The table below lists the surface energy relative to the bulk and H2, electron affinity and minimum direct gap of 14 films with (11-20) faces, all calculated with r2SCAN in VASP.

```
crystal          crystal structure              film  surface energy against bulk and H2 (J/m²)  electron affinity (eV)  minimum direct gap (eV)
SiC(11-20)                wurtzite   6.2 Å, H-capped                                       0.01                   1.634                      3.8
Si(11-20)                      R-3   7.0 Å, H-capped                                       0.06                   3.479                      1.7
Si5Sn(11-20)                  P3m1   7.9 Å, H-capped                                       0.07                   3.427                      1.4
Si3GeSn2(11-20)               P3m1   4.1 Å, H-capped                                       0.10                   2.999                      2.2
SiGeSn2(11-20)                P3m1   8.4 Å, H-capped                                       0.10                   3.517                      1.3
Si3Sn(11-20)                  P3m1   6.0 Å, H-capped                                       0.12                   2.956                      2.6
Si4GeSn(11-20)                P3m1   8.1 Å, H-capped                                       0.12                   3.379                      1.4
Si3Ge2Sn(11-20)               P3m1   8.1 Å, H-capped                                       0.17                   3.292                      1.4
Si2Ge(11-20)                  P3m1   7.8 Å, H-capped                                       0.19                   3.309                      1.5
Si2Ge3Sn(11-20)               P3m1   8.1 Å, H-capped                                       0.19                   3.257                      1.4
SiGe(11-20)               wurtzite  11.9 Å, H-capped                                       0.25                   3.165                      1.8
SiGe3(11-20)                   R3m   6.0 Å, H-capped                                       0.28                   3.034                      1.7
SiSn(11-20)               wurtzite   6.3 Å, H-capped                                       0.30                   2.968                      2.6
Ge3Sn(11-20)                   R3m   4.2 Å, H-capped                                       0.33                   3.109                      2.2
```

For these crystals, the electron affinity and the surface energy relative to the bulk and H2 do not appear to be related in any clear way.